In the table, 15 films with (100) faces appear with their surface energy and mean nearest-neighbour distance. Each value was calculated with PET-MAD-S 1.6 in UPET.

```
crystal       crystal structure    film  surface energy (J/m²)  mean nearest-neighbour distance (Å)
RuB2(100)                  Pmmn  10.0 Å                  2.911                                 1.89
V3B4(100)                  Immm   5.9 Å                  4.063                                 1.93
ZnSnN2(100)              Pca2_1  14.8 Å                  1.383                                 1.99
HfO2(100)                Pca2_1  10.4 Å                  1.524                                 2.00
TaWN2(100)                 Imm2   5.8 Å                  2.417                                 2.09
Ta5VC6(100)                C2/m   6.6 Å                  1.388                                 2.14
CrP2(100)                  C2/m   3.5 Å                  1.371                                 2.25
Al3AsP2(100)               Imm2  11.8 Å                  0.939                                 2.36
Zn3Ru(100)               I4/mmm   9.3 Å                  1.776                                 2.57
Cd2TeSe(100)             P4/nmm   8.3 Å                  0.127                                 2.64
ZrGa3(100)               I4/mmm   6.0 Å                  1.359                                 2.72
Ag3Pd(100)                 Pnnm   5.0 Å                  1.055                                 2.78
HfTi2(100)                 C2/m   7.3 Å                  1.950                                 2.83
PtBi2(100)               I4/mmm   5.1 Å                  0.612                                 2.85
Cs2IF(100)               P4/mbm  13.1 Å                  0.161                                 3.10
```

On the whole, the surface energy was lower where the mean nearest-neighbour distance was larger. Comparing HfTi2(100) with CrP2(100) gave a counterexample. The mean nearest-neighbour distance of HfTi2(100), 2.83 Å, was larger than that of CrP2(100), 2.25 Å, whereas its surface energy, 1.950 J/m², was higher than the 1.371 J/m² found for CrP2(100). Reading down the column, we found the largest mean nearest-neighbour distance for Cs2IF(100) (3.10 Å) and the smallest mean nearest-neighbour distance for RuB2(100) (1.89 Å).